This table gathers calculated defect formation energy, outward shift of the neighbours and maximum shift of a host atom for 14 point defects in crystals that contain titanium. The calculations were done in GPAW with PBEsol.

```
crystal,crystal structure,defect,defect formation energy (eV),mean outward shift of neighbours (Å),max. shift of a host atom (Å)
TiTaC,P3m1,"Ti-on-Ta antisite, cell of 27 atoms",0.0,-0.004,0.02
TiZn,CsCl type,"Ti-on-Zn antisite, cell of 32 atoms",1.3,0.011,0.05
Zr3TiC4,Pm-3m,"Ti-on-Zr antisite, cell of 32 atoms",0.3,-0.050,0.05
Ti2TaAl5,P4/mmm,"Ta vacancy, cell of 31 atoms",1.6,-0.035,0.05
HfTi2TaSi8,Pm,"Hf-on-Ti antisite (site 2 of 2), cell of 24 atoms",0.1,0.044,0.06
Ti4AlAsC2,P-6m2,"Al-on-As antisite, cell of 32 atoms",1.0,0.056,0.07
ScTiH4,R-3m,"Ti vacancy, cell of 23 atoms",3.1,0.063,0.07
ZrTi3Si8,C222,"Si vacancy (site 1 of 3), cell of 23 atoms",2.9,-0.018,0.10
TiSiGe,Fdd2,"Ge vacancy, cell of 35 atoms",2.5,-0.049,0.14
TiWSi4,F222,"Si vacancy (next to 9 Si, 3 Ti and 2 W), cell of 35 atoms",1.7,-0.045,0.16
Ti3Be2Ga,P-3m1,"Be-on-Ti antisite (next to 6 Be, 2 Ga and 6 Ti), cell of 36 atoms",0.4,-0.104,0.27
HfTi3O8,Cmmm,"Ti vacancy (site 1 of 2), cell of 23 atoms",15.4,0.186,0.31
ZrTi3P2Te4,–,"Ti vacancy (site 2 of 3), sheet, cell of 19 atoms",3.7,0.061,0.41
ZrTiS4,P2_1/m,"Zr vacancy, cell of 23 atoms",6.2,-0.239,1.33
```

The Ti vacancy in HfTi3O8 has the highest defect formation energy here, 15.4 eV, while the Ti-on-Ta antisite in TiTaC has the lowest defect formation energy, 0.0 eV. As a rule of thumb for this table, the maximum shift of a host atom is larger in crystals whose defect formation energy is higher. The Ti vacancy in ScTiH4 and the Be-on-Ti antisite in Ti3Be2Ga go against this. Although the Ti vacancy in ScTiH4 has the higher defect formation energy of the two, 3.1 eV against 0.4 eV, its maximum shift of a host atom is smaller, 0.07 Å against 0.27 Å. The defects considered here are neutral, with energies given for atoms exchanged with the pure elements.